**Point defects in crystals that contain indium: calculated density of states near the Fermi level, change in volume per atom and distance to the site's neighbours**

The table below lists the density of states near the Fermi level, change in volume per atom and distance to the site's neighbours of 11 point defects in crystals that contain indium, calculated with LDA in GPAW.

```
crystal	crystal structure	defect	DOS within 0.4 eV of the Fermi level (states/eV per atom)	change in volume (%)	mean distance to neighbours (Å)
Sc3Ga3In2	P-6m2	25% Cd	0.840	-0.61	3.04
InBi	P4/nmm	25% Sn	0.435	-3.67	3.14
InTe	I4/mmm	6.25% P, +1% biaxial strain in the (001) plane	0.399	-0.64	2.81
Al5InAs6	P-3m1	20% Pb	0.337	7.32	3.09
Li5InTl	R3m	Cd-doped, cell of 28 atoms	0.332	-0.25	2.99
Hf2InC	P6_3/mmc	25% Ta	0.313	-3.31	2.18
In3Sb2P	P3m1	25% Ge	0.210	-3.33	2.62
GaInBi2	R3m	12.5% Se	0.208	-1.47	2.70
Al3InC3	P-6m2	16.7% N	0.207	-2.65	2.02
GaInSb2	P3m1	25% Si	0.196	0.26	2.64
GaInSbAs	R3m	Sn-doped, +1.5% biaxial strain in the (0001) plane, cell of 28 atoms	0.159	0.90	2.68
```

InBi with 25% Sn tops the table for distance to the site's neighbours with 3.14 Å, while Al3InC3 with 16.7% N comes last with 2.02 Å. Crystals with a larger distance to the site's neighbours generally have a higher density of states near the Fermi level as well, although the trend is not without exceptions. The tendency does not hold for Sn-doped GaInSbAs and Hf2InC with 25% Ta. The distance to the site's neighbours is 2.68 Å for Sn-doped GaInSbAs and 2.18 Å for Hf2InC with 25% Ta, while the density of states near the Fermi level is 0.159 states/eV per atom and 0.313 states/eV per atom respectively, so the density of states near the Fermi level of Sn-doped GaInSbAs is lower.